**Surface energy and mean nearest-neighbour distance of films with (001) faces from calculation**

Listed below are 9 films with (001) faces with their surface energy and mean nearest-neighbour distance, all calculated with PET-OMAD-S in UPET.

```json
[
  {"crystal": "TiSiGe(001)", "crystal structure": "C2/c", "film": "10.9 Å", "surface energy (J/m²)": 1.8, "mean nearest-neighbour distance (Å)": 2.526},
  {"crystal": "HfSi2(001)", "crystal structure": "Cmcm", "film": "7.3 Å", "surface energy (J/m²)": 1.7, "mean nearest-neighbour distance (Å)": 2.514},
  {"crystal": "NbPdSi(001)", "crystal structure": "Pnma", "film": "11.2 Å", "surface energy (J/m²)": 2.3, "mean nearest-neighbour distance (Å)": 2.492},
  {"crystal": "Ru2Si(001)", "crystal structure": "Pnma", "film": "7.4 Å", "surface energy (J/m²)": 2.5, "mean nearest-neighbour distance (Å)": 2.411},
  {"crystal": "BeAu(001)", "crystal structure": "P2_13", "film": "11.6 Å", "surface energy (J/m²)": 1.3, "mean nearest-neighbour distance (Å)": 2.398},
  {"crystal": "Ru2SiGe(001)", "crystal structure": "P2_1", "film": "9.5 Å", "surface energy (J/m²)": 2.4, "mean nearest-neighbour distance (Å)": 2.387},
  {"crystal": "CdO(001)", "crystal structure": "rock salt", "film": "18.8 Å", "surface energy (J/m²)": 0.6, "mean nearest-neighbour distance (Å)": 2.340},
  {"crystal": "HfN(001)", "crystal structure": "rock salt", "film": "6.8 Å", "surface energy (J/m²)": 1.4, "mean nearest-neighbour distance (Å)": 2.199},
  {"crystal": "TiC(001)", "crystal structure": "rock salt", "film": "13.0 Å", "surface energy (J/m²)": 2.0, "mean nearest-neighbour distance (Å)": 2.112}
]
```

Comparing mean nearest-neighbour distance with surface energy across the entries reveals no clear pattern. Close in mean nearest-neighbour distance, at 2.398 Å and 2.387 Å, the crystals BeAu(001) and Ru2SiGe(001) still differ markedly in surface energy, with 1.3 J/m² and 2.4 J/m².